The table below lists the mean nearest-neighbour distance and band gap of 11 sheets that contain boron. All values were calculated with LDA in CP2K 2026.2.

```
crystal                 form  mean nearest-neighbour distance (Å)  band gap (eV)
BN                  5 layers                                1.438          4.276
Al3BN4          single layer                                1.605          3.419
B4PN3               3 layers                                1.502          2.548
GaBCO           single layer                                1.744          1.383
B2CS            single layer                                1.687          1.298
BP              single layer                                1.834          0.825
B4SeC2S         single layer                                1.701          0.793
ScBCO           single layer                                1.805          0.312
BSb      parallel, Sb over B                                2.185          0.270
B2TeC           single layer                                1.782          0.000
NiBBiN          single layer                                1.860          0.000
```

In most cases, a larger band gap goes together with a smaller mean nearest-neighbour distance. The trend does not hold for BP and B2TeC. Although BP has the larger band gap of the two (0.825 eV against 0.000 eV), its mean nearest-neighbour distance is larger than that of B2TeC (1.834 Å against 1.782 Å). If the table is split into the 4 crystals that contain nitrogen and the others, the mean band gap is 2.561 eV for the first group and 0.697 eV for the second.